# Distance to the site's neighbours, density of states near the Fermi level and change in volume per atom of point defects in crystals that contain titanium from calculation

For 13 point defects in crystals that contain titanium, the distance to the site's neighbours, density of states near the Fermi level and change in volume per atom given in the table were obtained from LDA calculations performed with VASP 6.6.1.

| crystal | crystal structure | defect | mean distance to neighbours (Å) | DOS within 0.4 eV of the Fermi level (states/eV per atom) | change in volume (%) |
|---|---|---|---|---|---|
| TiW | Cmmm | 25% Hf | 2.74 | 1.185 | 3.473 |
| TiCo2 | cubic Laves | 25% Sc | 2.76 | 1.282 | 2.152 |
| TiVSi2 | Pmmm | 25% W | 2.71 | 0.646 | 1.992 |
| TiNiSi2 | P4/mmm | 12.5% Pd | 2.66 | 0.491 | 1.538 |
| Ti2Nb3N5 | P-6m2 | 16.7% Hf | 2.20 | 0.429 | 1.340 |
| TiCrP | P-62m | 11.1% As | 2.34 | 0.609 | 1.255 |
| Ti2PtIrSi4 | Pm | 12.5% Hf, +1.5% biaxial strain in the (100) plane | 2.83 | 0.468 | 0.802 |
| TiN | rock salt | W-doped, cell of 32 atoms | 2.12 | 0.391 | 0.500 |
| TiTaNbC3 | I4mm | Mo-doped, cell of 30 atoms | 2.19 | 0.327 | -0.555 |
| Ti2AlC | P6_3/mmc | 25% Zn | 2.91 | 0.486 | -0.571 |
| Ti3Hg | Cu3Au type | Ga-doped, cell of 32 atoms | 2.78 | 1.267 | -1.050 |
| MgTiB4 | P6/mmm | 6.25% C | 1.68 | 0.190 | -1.179 |
| ZrTiSi2 | P2_1/m | 25% Ta | 2.65 | 0.376 | -2.141 |

Across the table, the density of states near the Fermi level generally follows the distance to the site's neighbours: where the distance to the site's neighbours is larger, the density of states near the Fermi level is usually higher too. This trend does not hold for every pair, however. Of Ti2PtIrSi4 with 12.5% Hf and TiVSi2 with 25% W, Ti2PtIrSi4 with 12.5% Hf has the larger distance to the site's neighbours (2.83 Å against 2.71 Å), yet its density of states near the Fermi level (0.468 states/eV per atom) is lower than that of TiVSi2 with 25% W (0.646 states/eV per atom). With distances to the site's neighbours of 2.74 Å and 2.71 Å, TiW with 25% Hf and TiVSi2 with 25% W are nearly alike in this respect, whereas their densities of states near the Fermi level, 1.185 states/eV per atom and 0.646 states/eV per atom, are clearly not. The distance to the site's neighbours ranges from 1.68 Å for MgTiB4 with 6.25% C to 2.91 Å for Ti2AlC with 25% Zn.